The effective hole mass, effective electron mass and band gap given below for 14 crystals that contain indium were obtained from PBE+D3(BJ) calculations performed with GPAW. Prior to these calculations, the geometries were optimised with PBE. The mean atomic mass listed in the table is not a calculated quantity but follows directly from the chemical formula.

```json
[
  {"crystal": "AlGaIn2O6", "structure": "Cm", "mean atomic mass (u)": 42.2, "hole mass (mₑ)": 2.919, "electron mass (mₑ)": 0.21, "band gap (eV)": 1.4},
  {"crystal": "GaInBi2O6", "structure": "R3", "mean atomic mass (u)": 69.8, "hole mass (mₑ)": 2.813, "electron mass (mₑ)": 1.68, "band gap (eV)": 3.0},
  {"crystal": "GaIn2BiO6", "structure": "R3", "mean atomic mass (u)": 60.4, "hole mass (mₑ)": 2.087, "electron mass (mₑ)": 0.59, "band gap (eV)": 1.6},
  {"crystal": "SrAlInS4", "structure": "Ama2", "mean atomic mass (u)": 51.1, "hole mass (mₑ)": 1.016, "electron mass (mₑ)": 0.36, "band gap (eV)": 2.7},
  {"crystal": "AlGaIn2S6", "structure": "R3", "mean atomic mass (u)": 51.9, "hole mass (mₑ)": 0.678, "electron mass (mₑ)": 0.09, "band gap (eV)": 0.7},
  {"crystal": "Al4GaInB2P8", "structure": "Pm", "mean atomic mass (u)": 35.1, "hole mass (mₑ)": 0.296, "electron mass (mₑ)": 0.36, "band gap (eV)": 0.8},
  {"crystal": "Na2InAgH4O4", "structure": "I-42m", "mean atomic mass (u)": 28.1, "hole mass (mₑ)": 0.249, "electron mass (mₑ)": 0.60, "band gap (eV)": 0.6},
  {"crystal": "AlGaInP3", "structure": "Imm2", "mean atomic mass (u)": 50.7, "hole mass (mₑ)": 0.228, "electron mass (mₑ)": 0.13, "band gap (eV)": 1.4},
  {"crystal": "Al2InAsP2", "structure": "P3m1", "mean atomic mass (u)": 50.9, "hole mass (mₑ)": 0.220, "electron mass (mₑ)": 0.36, "band gap (eV)": 0.8},
  {"crystal": "Ga3In2P5", "structure": "Imm2", "mean atomic mass (u)": 59.4, "hole mass (mₑ)": 0.181, "electron mass (mₑ)": 0.07, "band gap (eV)": 0.9},
  {"crystal": "AlIn5P6", "structure": "P3m1", "mean atomic mass (u)": 65.6, "hole mass (mₑ)": 0.181, "electron mass (mₑ)": 0.07, "band gap (eV)": 0.8},
  {"crystal": "AlInSbP", "structure": "Cm", "mean atomic mass (u)": 73.6, "hole mass (mₑ)": 0.124, "electron mass (mₑ)": 0.06, "band gap (eV)": 0.4},
  {"crystal": "AlIn2As2P", "structure": "Cm", "mean atomic mass (u)": 72.9, "hole mass (mₑ)": 0.094, "electron mass (mₑ)": 0.04, "band gap (eV)": 0.5},
  {"crystal": "Ga3In3As2P4", "structure": "Cm", "mean atomic mass (u)": 68.9, "hole mass (mₑ)": 0.083, "electron mass (mₑ)": 0.03, "band gap (eV)": 0.3}
]
```

In most cases, a crystal whose effective hole mass is larger also has an effective electron mass that is larger. A comparison of AlGaIn2O6 and Na2InAgH4O4 runs against this tendency. AlGaIn2O6 has the larger effective hole mass of the two (2.919 mₑ against 0.249 mₑ), while its effective electron mass (0.21 mₑ) is smaller than that of Na2InAgH4O4 (0.60 mₑ). AlGaIn2O6 shows the largest effective hole mass of all entries, 2.919 mₑ. At the other end of the range lies Ga3In3As2P4, with 0.083 mₑ. Averaged over the 4 crystals that contain oxygen, the effective hole mass is 2.017 mₑ. For the other crystals the average is 0.310 mₑ.